## Maximum zone-centre phonon frequency without LO shift and volume per atom for a set of crystals that contain platinum

Below you will find 10 crystals that contain platinum with their maximum zone-centre phonon frequency without LO shift and volume per atom, all of them computed with PBEsol in VASP.

```
crystal        structure  max. phonon at Γ, no LO shift (cm⁻¹)  volume per atom (Å³)
K4PdPt              R-3m                                   120                36.216
GdPtBi      half-Heusler                                   131                24.901
InPtSn              Pmmn                                   171                21.877
PdPtTe2            P-3m1                                   170                21.217
HgPtSi      half-Heusler                                   170                19.177
HfPtSi      half-Heusler                                   264                18.326
Al5NiCuPt2          P3m1                                   323                16.161
CoPdPtRu            Pmmm                                   234                13.415
PtO             P4_2/mmc                                   643                12.712
Ni4Cu5Pt          P4/mmm                                   274                11.331
```

The volume per atom ranges from 11.331 Å³ for Ni4Cu5Pt to 36.216 Å³ for K4PdPt. The volume per atom and the maximum zone-centre phonon frequency without LO shift mostly move in opposite directions here: when the volume per atom is larger, the maximum zone-centre phonon frequency without LO shift tends to be lower. Compare InPtSn and HgPtSi: the volume per atom is larger for InPtSn (21.877 Å³, against 19.177 Å³), but the maximum zone-centre phonon frequency without LO shift is higher (171 cm⁻¹, against 170 cm⁻¹).